### Fermi velocities for a set of crystals that contain antimony

The Fermi velocities of 10 crystals that contain antimony are listed below. They were computed with VASP, using r2SCAN+rVV10. The structures used here come from an earlier relaxation with rev-vdW-DF2. The mean atomic mass depends only on the formula, not on the calculations.

<table>
<tr><th>crystal</th><th>structure</th><th>mean Fermi velocity (×10⁵ m/s)</th><th>mean atomic mass (u)</th></tr>
<tr><td>SiSbBr</td><td>P3m1</td><td>4.624</td><td>76.6</td></tr>
<tr><td>GaBSbAs</td><td>R3m</td><td>8.962</td><td>69.3</td></tr>
<tr><td>CrSbCl</td><td>P3m1</td><td>3.328</td><td>69.7</td></tr>
<tr><td>SiSbI</td><td>P3m1</td><td>5.805</td><td>92.2</td></tr>
<tr><td>SiSbCl</td><td>P3m1</td><td>4.204</td><td>61.8</td></tr>
<tr><td>GaBSbP</td><td>R3m</td><td>9.406</td><td>58.3</td></tr>
<tr><td>GaBSbN</td><td>R3m</td><td>11.109</td><td>54.1</td></tr>
<tr><td>AlGaSbN</td><td>R3m</td><td>10.960</td><td>58.1</td></tr>
<tr><td>VGe2Sb</td><td>R3m</td><td>2.537</td><td>79.5</td></tr>
<tr><td>Mn2SbBr</td><td>R3m</td><td>3.829</td><td>77.9</td></tr>
</table>

The table shows an inverse link. A higher mean atomic mass mostly comes with a lower Fermi velocity. SiSbI and CrSbCl go against this tendency. The mean atomic mass of SiSbI is higher, 92.2 u against 69.7 u. Yet its Fermi velocity is higher, 5.805 ×10⁵ m/s against 3.328 ×10⁵ m/s. The mean atomic mass is almost equal for GaBSbAs (69.3 u) and CrSbCl (69.7 u). The Fermi velocity, however, is 8.962 ×10⁵ m/s for GaBSbAs and 3.328 ×10⁵ m/s for CrSbCl.